## Crystals of space group R3m: minimum direct gaps

Calculations with LDA in PySCF 2.15.1 gave the minimum direct gaps of 6 crystals of space group R3m. The table shows the results. All structures were first relaxed with PBE. The calculations here used those structures. The mean atomic mass is set by the formula of each crystal. The calculations do not affect it.

| crystal | minimum direct gap (eV) | mean atomic mass (u) |
|---|---|---|
| RbClO3 | 5.14 | 33.8 |
| RbBrO3 | 3.89 | 42.7 |
| RbIO3 | 2.67 | 52.1 |
| Al5AsP4 | 2.18 | 33.4 |
| CsGeCl3 | 1.95 | 62.4 |
| AlInAs2 | 0.18 | 72.9 |

There is an inverse trend between the minimum direct gap and the mean atomic mass. Crystals with a larger minimum direct gap mostly show a lower mean atomic mass. RbBrO3 and Al5AsP4 go against this trend. RbBrO3 has the larger minimum direct gap of the two, 3.89 eV against 2.18 eV. Yet its mean atomic mass is higher: 42.7 u against 33.4 u. A mean minimum direct gap of 3.90 eV holds for the 3 crystals that contain oxygen. The other crystals have a mean minimum direct gap of 1.44 eV.